# Crystals of space group Aem2 that contain selenium: calculated volume per atom, lattice parameter b and lattice parameter c

For 13 crystals of space group Aem2 that contain selenium, the volume per atom, lattice parameter b and lattice parameter c were calculated with PBEsol, using VASP. The results are given in the following table.

```
crystal	volume per atom (Å³)	b (Å)	c (Å)
CdAg2SnTe2Se2	30.0	8.9790	12.1615
Ag2HgGeTe3Se	29.8	8.8606	12.2883
CaZnSnSe4	27.2	8.3887	9.0633
MgCdSe2	27.1	8.5029	12.0369
AlInAg2Se4	25.8	8.4566	11.5689
CdAg2SnSe2S2	25.7	8.4054	11.7246
Ga2CdSe4	25.2	7.9475	10.9746
CdAg2SiSe4	25.0	8.3968	11.3680
CuAgHgGeSe4	24.5	8.3805	11.3484
CdCu2SnSe4	24.2	8.2150	11.4758
CuAg2AsSe4	23.6	8.8168	10.4581
Ga2CuAgSe4	23.1	8.0030	11.4544
MgSnSeC	20.8	7.5299	11.5903
```

The largest volume per atom in the table was found for CdAg2SnTe2Se2 (30.0 Å³), the smallest for MgSnSeC (20.8 Å³). In most cases, a larger volume per atom was accompanied by a larger lattice parameter b. This did not hold for CaZnSnSe4 and CuAg2AsSe4. The volume per atom of CaZnSnSe4, 27.2 Å³, exceeded that of CuAg2AsSe4, 23.6 Å³, but the lattice parameter b of CaZnSnSe4 was smaller, at 8.3887 Å against 8.8168 Å. For the rest of the table the mean volume per atom was 26.3 Å³, whereas for the 4 crystals that contain copper it was 23.9 Å³.